The following table holds the minimum optical phonon frequency, mean nearest-neighbour distance and maximum zone-centre phonon frequency without LO shift of 13 crystals of two elements. All values come from calculations with PW91 in SIESTA.

\begin{tabular}{lrrr}
\hline
crystal & min. optical phonon at Γ (cm⁻¹) & mean nearest-neighbour distance (Å) & max. phonon at Γ, no LO shift (cm⁻¹) \\
\hline
WO3 (P4/nmm) & -150.98 & 1.8429 & 1026 \\
TiO2 (rutile) & -56.92 & 1.9597 & 777 \\
TaB2 (P6/mmm) & 400.64 & 2.0113 & 813 \\
ZrB2 (P6/mmm) & 442.77 & 2.0733 & 780 \\
WSe3 (P6/mmm) & -88.76 & 2.4800 & 256 \\
NbP (WC type) & 320.28 & 2.5529 & 359 \\
MoSi2 (P6\_222) & 194.10 & 2.5779 & 413 \\
AlCu (R-3m) & 174.67 & 2.6070 & 324 \\
Li5Zr2 (R-3m) & 87.47 & 2.7460 & 414 \\
HgTe (P3\_121) & 32.91 & 2.7839 & 159 \\
ScAl2 (cubic Laves) & 158.78 & 2.8409 & 468 \\
Na3P (P6\_3/mmc) & -102.06 & 2.9008 & 214 \\
Au5Bi (R32) & 25.31 & 2.9475 & 139 \\
\hline
\end{tabular}

Crystals with a larger mean nearest-neighbour distance mostly have a lower maximum zone-centre phonon frequency without LO shift. A case that does not fit is the comparison of ScAl2 (mean nearest-neighbour distance 2.8409 Å, maximum zone-centre phonon frequency without LO shift 468 cm⁻¹) with WSe3 (mean nearest-neighbour distance 2.4800 Å, maximum zone-centre phonon frequency without LO shift 256 cm⁻¹), where the larger mean nearest-neighbour distance is accompanied by a higher maximum zone-centre phonon frequency without LO shift. The mean nearest-neighbour distance is largest for Au5Bi, at 2.9475 Å, and smallest for WO3, at 1.8429 Å.

In this table, a negative frequency stands for an imaginary one. An imaginary frequency shows that the structure is not stable in this form.